## Formation energy, band gap and volume per atom across crystals of space group P2_1/c

The table lists formation energy, band gap and volume per atom for 10 crystals of space group P2_1/c. We compute every value with LDA, running CP2K.

```
crystal,formation energy (eV/atom),band gap (eV),volume per atom (Å³)
ZrO2,-3.8388,3.559,11.320
CaLa2TiO6,-3.6013,3.327,13.069
TiO2,-3.4155,2.128,9.259
VO2,-2.6442,0.000,8.763
SiGeO4,-2.5089,3.366,8.347
ZrS2,-1.7609,0.383,19.235
InCuBr3,-0.7743,0.000,23.802
ZnCdSe4,-0.3242,0.516,21.611
BiSe,-0.1313,0.000,29.093
ZnP4,-0.1167,0.000,17.455
```

- Band gap and formation energy tend to pull in opposite directions here: a larger band gap usually comes with a lower formation energy.
- Take ZnCdSe4 and VO2. The band gap of ZnCdSe4 is larger, 0.516 eV against 0.000 eV, but its formation energy, -0.3242 eV/atom, is higher than that of VO2, -2.6442 eV/atom.
- The same thing happens with SiGeO4 and TiO2. Going from TiO2 to SiGeO4, the band gap rises from 2.128 eV to 3.366 eV, and still the formation energy of SiGeO4, at -2.5089 eV/atom, is higher than the -3.4155 eV/atom of TiO2.
- Among these crystals, 5 contain oxygen. Their band gap averages 2.476 eV, compared with 0.180 eV for the others.